### Density, formation energy and volume per atom of crystals that contain palladium

For 13 crystals that contain palladium, the table gives the density, formation energy and volume per atom that PBE calculations in GPAW yield. We take the mean atomic mass from the chemical formula. No calculation is needed for it.

| crystal | structure | mean atomic mass (u) | density (g/cm³) | formation energy (eV/atom) | volume per atom (Å³) |
|---|---|---|---|---|---|
| CoPd | CsCl type | 82.68 | 10.1 | 0.186 | 13.55 |
| CoNi2Pd | I4/mmm | 70.68 | 9.7 | 0.046 | 12.13 |
| AuPd3Pt | Pmmm | 142.26 | 14.9 | -0.031 | 15.91 |
| Fe2CoPd | P4/mmm | 69.26 | 9.0 | -0.031 | 12.77 |
| AuPd | R-3m | 151.69 | 15.0 | -0.048 | 16.75 |
| ZnPdIr2B2 | Cc | 96.31 | 12.8 | -0.287 | 12.53 |
| CuAu2Pd3Sn6 | P-3m1 | 124.08 | 9.7 | -0.328 | 21.33 |
| InAuPdSn | P3m1 | 134.23 | 10.2 | -0.352 | 21.89 |
| TiPdSi | F222 | 60.79 | 6.6 | -0.425 | 15.25 |
| LiMg2Pd | Heusler | 40.49 | 3.9 | -0.467 | 17.08 |
| Ni3PdSi4 | Pm | 49.35 | 6.3 | -0.485 | 13.00 |
| NaScPd2 | P4/mmm | 70.20 | 6.1 | -0.570 | 19.26 |
| LuPdGe | P6_3mc | 118.01 | 10.2 | -0.871 | 19.24 |

In most cases, a crystal with a higher mean atomic mass also shows a higher density. The tendency does not hold for CuAu2Pd3Sn6 and ZnPdIr2B2. Although CuAu2Pd3Sn6 has a higher mean atomic mass (124.08 u against 96.31 u), its density is lower than that of ZnPdIr2B2 (9.7 g/cm³ against 12.8 g/cm³).

Each atom in CuAu2Pd3Sn6 occupies 21.33 Å³, compared with 12.53 Å³ in ZnPdIr2B2. This larger volume per atom outweighs the heavier atoms of CuAu2Pd3Sn6 and makes it the less dense crystal. Of all entries, AuPd has the highest density, at 15.0 g/cm³, and LiMg2Pd the lowest density, at 3.9 g/cm³.

PBE usually gives volumes slightly larger than measured, and so densities slightly too low.